Below are the gap between filled and empty levels and defect formation energy of 9 point defects in crystals that contain selenium. All values come from PBE+D3(BJ) calculations run in GPAW 26.7.0.

| crystal | crystal structure | defect | gap between filled and empty levels (eV) | defect formation energy (eV) |
|---|---|---|---|---|
| W2Mo2Se7S | Cm | Li interstitial, cell of 25 atoms | 0.0 | -0.47 |
| ZrHf2Se6 | P-3m1 | Hf-on-Zr antisite, cell of 36 atoms | 0.1 | 0.05 |
| WSe2 | P6_3/mmc | F interstitial, cell of 25 atoms | 0.0 | 0.11 |
| Ga3InSe2S2 | P3m1 | In-on-Ga antisite (next to 1 In and 3 S), cell of 32 atoms | 0.9 | 0.15 |
| Ga3InSe4 | P3m1 | Se interstitial, cell of 33 atoms | 0.4 | 0.50 |
| Bi2Sb2Te3Se3 | C2/m | Te-on-Bi antisite, cell of 30 atoms | 0.0 | 1.30 |
| Sn4Se7S | Pm | Sn vacancy (site 1 of 4), cell of 23 atoms | 0.2 | 2.72 |
| WMoTeSe3 | Imm2 | W vacancy (next to 2 Se and 4 Te), cell of 23 atoms | 0.0 | 3.08 |
| W4Se3S5 | Pm | S vacancy (site 2 of 5), cell of 23 atoms | 0.2 | 3.70 |

Sorting the crystals by gap between filled and empty levels reveals no clear pattern in the defect formation energy. The highest defect formation energy in the table belongs to the S vacancy in W4Se3S5, at 3.70 eV, and the lowest to the Li interstitial in W2Mo2Se7S, at -0.47 eV.

Only neutral defects are considered. Atoms removed or added are exchanged with the pure elements.